# Mean nearest-neighbour distance and effective electron mass of crystals that contain aluminium

Each row of the table belongs to one of 9 crystals that contain aluminium and shows its mean nearest-neighbour distance and effective electron mass, as the unnamed code calculates them with r2SCAN+D3(BJ)-ATM.

| crystal | structure | mean nearest-neighbour distance (Å) | electron mass (mₑ) |
|---|---|---|---|
| Al5SbAs4 | Imm2 | 2.469 | 0.3 |
| Zn3Al3SbAs2Se3 | Cm | 2.445 | 0.1 |
| AlCl3 | C2/m | 2.322 | 1.0 |
| Ba2TaAlO6 | Fm-3m | 2.143 | 0.9 |
| AlIn5N6 | P31m | 2.039 | 0.1 |
| La3YAl4O12 | Im-3m | 2.031 | 0.5 |
| Al2GaIn2N5 | R3m | 1.942 | 0.2 |
| YAl3O6 | R3 | 1.900 | 0.5 |
| AlGaI6O18 | P3 | 1.824 | 0.8 |

Of all entries, Al5SbAs4 has the largest mean nearest-neighbour distance, at 2.469 Å, and AlGaI6O18 the smallest mean nearest-neighbour distance, at 1.824 Å. Knowing the effective electron mass of a crystal in this table tells us little about its mean nearest-neighbour distance.